The table lists the distance to the site's neighbours, density of states near the Fermi level and maximum atomic spin moment of 7 point defects in crystals that contain nickel, calculated with r2SCAN in VASP.

```json
[
  {"crystal": "Ni", "crystal structure": "fcc", "defect": "Cr-doped, cell of 27 atoms", "mean distance to neighbours (Å)": 2.472, "DOS within 0.4 eV of the Fermi level (states/eV per atom)": 1.202, "max. spin moment of an atom (μB)": 2.719},
  {"crystal": "NiCu", "crystal structure": "P4/mmm", "defect": "Co-doped, cell of 32 atoms", "mean distance to neighbours (Å)": 2.500, "DOS within 0.4 eV of the Fermi level (states/eV per atom)": 1.096, "max. spin moment of an atom (μB)": 2.101},
  {"crystal": "Co3Ni3Pt2", "crystal structure": "P4mm", "defect": "8.33% Zn", "mean distance to neighbours (Å)": 2.607, "DOS within 0.4 eV of the Fermi level (states/eV per atom)": 0.913, "max. spin moment of an atom (μB)": 2.061},
  {"crystal": "MnFeCo3Ni3", "crystal structure": "P4mm", "defect": "16.7% Pd", "mean distance to neighbours (Å)": 2.554, "DOS within 0.4 eV of the Fermi level (states/eV per atom)": 0.726, "max. spin moment of an atom (μB)": 3.548},
  {"crystal": "MnNi2Sn", "crystal structure": "Heusler", "defect": "25% In", "mean distance to neighbours (Å)": 2.629, "DOS within 0.4 eV of the Fermi level (states/eV per atom)": 0.585, "max. spin moment of an atom (μB)": 3.890},
  {"crystal": "MnFe2Ni9", "crystal structure": "Cmmm", "defect": "5.56% Ag", "mean distance to neighbours (Å)": 2.581, "DOS within 0.4 eV of the Fermi level (states/eV per atom)": 0.559, "max. spin moment of an atom (μB)": 3.723},
  {"crystal": "NiCu9", "crystal structure": "P-6m2", "defect": "11.1% Ag", "mean distance to neighbours (Å)": 2.672, "DOS within 0.4 eV of the Fermi level (states/eV per atom)": 0.424, "max. spin moment of an atom (μB)": 0.322}
]
```

Density of states near the Fermi level ranges from 0.424 states/eV per atom for NiCu9 with 11.1% Ag to 1.202 states/eV per atom for Cr-doped Ni. Crystals with a higher density of states near the Fermi level mostly have a smaller distance to the site's neighbours. An exception: Co3Ni3Pt2 with 8.33% Zn, with density of states near the Fermi level 0.913 states/eV per atom, has a distance to the site's neighbours of 2.607 Å, while MnFeCo3Ni3 with 16.7% Pd, with density of states near the Fermi level 0.726 states/eV per atom, has 2.554 Å. So Co3Ni3Pt2 with 8.33% Zn has the higher density of states near the Fermi level, but its distance to the site's neighbours is larger. The mean density of states near the Fermi level is 0.623 states/eV per atom among the 3 crystals that contain manganese and 0.909 states/eV per atom among the rest.